# Crystals that contain iron: degree of spin polarisation near the Fermi level and volume per atom

The degree of spin polarisation near the Fermi level and volume per atom given here for 9 crystals that contain iron are computed values. They come from LDA calculations carried out with SIESTA 5.4.2.

| crystal | structure | degree of spin polarisation (%) | volume per atom (Å³) |
|---|---|---|---|
| FePt3 | Cu3Au type | 39 | 14.008 |
| Fe2TeSe | P4mm | 22 | 18.280 |
| FeAu | R-3m | 69 | 14.262 |
| Fe2Ni | Cmme | 4 | 10.419 |
| YFe5 | P6/mmm | 2 | 12.982 |
| FeAg | CsCl type | 76 | 13.897 |
| FeCoB2 | I-4m2 | 40 | 7.566 |
| FeSe | NiAs type | 39 | 14.581 |
| Fe7W | Im-3m | 4 | 11.129 |

Of all crystals listed, FeAg has the highest degree of spin polarisation near the Fermi level (76 %). YFe5 has the lowest degree of spin polarisation near the Fermi level (2 %). The data give no sign of a systematic connection between degree of spin polarisation near the Fermi level and volume per atom.